The table lists electron affinity, ionisation energy and band gap for 8 single layers that contain tellurium, calculated at the PBE level with GPAW. Structures were relaxed beforehand with r2SCAN.

| crystal | electron affinity (eV) | ionisation energy (eV) | band gap (eV) |
|---|---|---|---|
| VReTe4 | 4.2 | 4.8 | 0.62 |
| GaTe | 3.5 | 5.0 | 1.52 |
| Ga2InTe3 | 3.5 | 5.0 | 1.51 |
| GaInTe2 | 3.6 | 5.1 | 1.52 |
| GaIn5Te6 | 3.7 | 5.1 | 1.44 |
| InTe | 3.7 | 5.1 | 1.46 |
| In2Sb4Te3Se6 | 4.9 | 5.2 | 0.32 |
| Bi2Sb4Te3Se6 | 4.5 | 5.3 | 0.73 |

A larger band gap tends to go with a smaller electron affinity. Counter to this, the electron affinity of GaInTe2 (3.6 eV) is larger than that of Ga2InTe3 (3.5 eV), although GaInTe2 has the larger band gap (1.52 eV against 1.51 eV). Averaged over the 4 crystals that contain gallium, the electron affinity is 3.6 eV. The remaining crystals average 4.3 eV.